### A comparison of extinction coefficient at 193 nm, refractive index at 589 nm, refractive index at 193 nm and extinction coefficient at 589 nm across crystals that contain oxygen

This table summarises the extinction coefficient at 193 nm, refractive index at 589 nm, refractive index at 193 nm and extinction coefficient at 589 nm of 6 crystals that contain oxygen. The values are not measured but were calculated with SCAN in VASP 6.6.1. The geometries were not optimised in this step, having previously been relaxed with r2SCAN.

```
crystal,extinction coefficient at 193 nm,refractive index at 589 nm,refractive index at 193 nm,extinction coefficient at 589 nm
GaCd2AgO4 (Ama2),0.7,2.0,1.865,0.391
SrGeO3 (cubic perovskite),0.2,2.1,2.273,0.191
Sr2SiGeO6 (Pmma),0.2,2.1,2.184,0.003
Sr2SiGeO6 (P4/mmm),0.1,2.0,2.120,0.000
SrSiO3 (cubic perovskite),0.1,1.9,2.154,0.000
GaCd2AgO4 (I-42m),0.6,2.0,1.911,0.436
```

The mean extinction coefficient at 589 nm is 0.001 among the 3 crystals that contain silicon and 0.339 among those that do not. Crystals with a higher extinction coefficient at 589 nm tend, on the whole, to have a higher extinction coefficient at 193 nm as well. GaCd2AgO4 (I-42m) departs from this tendency. Its extinction coefficient at 589 nm is higher than that of GaCd2AgO4 (Ama2) (0.436 against 0.391), yet its extinction coefficient at 193 nm is lower (0.6 against 0.7).